### Computed mean nearest-neighbour distance and work function in films with (001) faces

Here are the mean nearest-neighbour distance and work function I got for 11 films with (001) faces. All values were calculated in VASP 6.6.1 with PBEsol.

```json
[
  {"crystal": "MgAlAg(001)", "crystal structure": "–", "film": "10 Å, Al at the surface", "mean nearest-neighbour distance (Å)": 2.80, "work function (eV)": 3.937},
  {"crystal": "Au3Sn8Bi4(001)", "crystal structure": "–", "film": "10 Å, Bi at the surface", "mean nearest-neighbour distance (Å)": 2.80, "work function (eV)": 3.904},
  {"crystal": "TaNbW(001)", "crystal structure": "–", "film": "10 Å, Ta at the surface", "mean nearest-neighbour distance (Å)": 2.72, "work function (eV)": 4.142},
  {"crystal": "Al3Cu2(001)", "crystal structure": "Immm", "film": "20.8 Å", "mean nearest-neighbour distance (Å)": 2.63, "work function (eV)": 4.210},
  {"crystal": "Co2PtIr(001)", "crystal structure": "–", "film": "9 Å, Pt at the surface", "mean nearest-neighbour distance (Å)": 2.53, "work function (eV)": 5.295},
  {"crystal": "WMo2Si6(001)", "crystal structure": "C222", "film": "19.7 Å", "mean nearest-neighbour distance (Å)": 2.52, "work function (eV)": 4.277},
  {"crystal": "Co2Pd(001)", "crystal structure": "Immm", "film": "15.8 Å", "mean nearest-neighbour distance (Å)": 2.47, "work function (eV)": 4.342},
  {"crystal": "GaAlP2(001)", "crystal structure": "Pmmn", "film": "7.2 Å", "mean nearest-neighbour distance (Å)": 2.43, "work function (eV)": 5.145},
  {"crystal": "OsSbS(001)", "crystal structure": "P2_1/c", "film": "8.7 Å", "mean nearest-neighbour distance (Å)": 2.37, "work function (eV)": 4.612},
  {"crystal": "Ni2SiGe(001)", "crystal structure": "P2_1/m", "film": "11.3 Å", "mean nearest-neighbour distance (Å)": 2.29, "work function (eV)": 4.485},
  {"crystal": "Si2C3(001)", "crystal structure": "–", "film": "8 Å, Si at the surface", "mean nearest-neighbour distance (Å)": 1.65, "work function (eV)": 5.348}
]
```

- In terms of work function, Si2C3(001) was at the top with 5.348 eV and Au3Sn8Bi4(001) at the bottom with 3.904 eV.
- Crystals with a larger mean nearest-neighbour distance mostly had a smaller work function.
- One exception was Co2PtIr(001): its mean nearest-neighbour distance was larger than that of Ni2SiGe(001) (2.53 Å against 2.29 Å), yet its work function was larger (5.295 eV against 4.485 eV).